## Results for crystals of space group I4_1md: mean nearest-neighbour distance, longitudinal speed of sound and elastic constant C44

For 9 crystals of space group I4_1md, the mean nearest-neighbour distance, longitudinal speed of sound and elastic constant C44 were calculated with PET-OMAD-S using UPET, and the table gives the results. Of the quantities shown, the mean atomic mass is the one set by the formula alone.

| crystal | mean nearest-neighbour distance (Å) | mean atomic mass (u) | longitudinal speed of sound (km/s) | C44 (GPa) |
|---|---|---|---|---|
| BaPdTe | 2.957 | 123.8 | 3.4 | 19.6 |
| SrPdTe | 2.878 | 107.2 | 3.7 | 17.8 |
| CaPdTe | 2.798 | 91.4 | 3.8 | 10.6 |
| NbAs | 2.604 | 83.9 | 5.6 | 76.4 |
| TaP | 2.510 | 106.0 | 5.5 | 106.4 |
| WP | 2.445 | 107.4 | 5.5 | 93.4 |
| MoP | 2.438 | 63.5 | 6.8 | 85.6 |
| Al2TeS2 | 2.336 | 49.1 | 4.2 | 22.7 |
| TaN | 2.213 | 97.5 | 6.1 | 180.3 |

The highest longitudinal speed of sound in the table belongs to MoP, at 6.8 km/s, and the lowest to BaPdTe, at 3.4 km/s. In most pairs, the crystal with the higher longitudinal speed of sound also has the higher elastic constant C44. The tendency fails for CaPdTe and BaPdTe. Although CaPdTe has the higher longitudinal speed of sound, 3.8 km/s against 3.4 km/s, its elastic constant C44 of 10.6 GPa is lower than the 19.6 GPa of BaPdTe. MoP is a further exception. Its longitudinal speed of sound is higher than that of TaP (6.8 km/s against 5.5 km/s), yet its elastic constant C44 is lower than that of TaP (85.6 GPa against 106.4 GPa). Split by whether they contain tellurium, the crystals differ in mean longitudinal speed of sound: 3.8 km/s for those 4, 5.9 km/s for the others. Replacing one element by the next heavier one in its group lowers the longitudinal speed of sound each time: CaPdTe 3.8 km/s, SrPdTe 3.7 km/s, BaPdTe 3.4 km/s.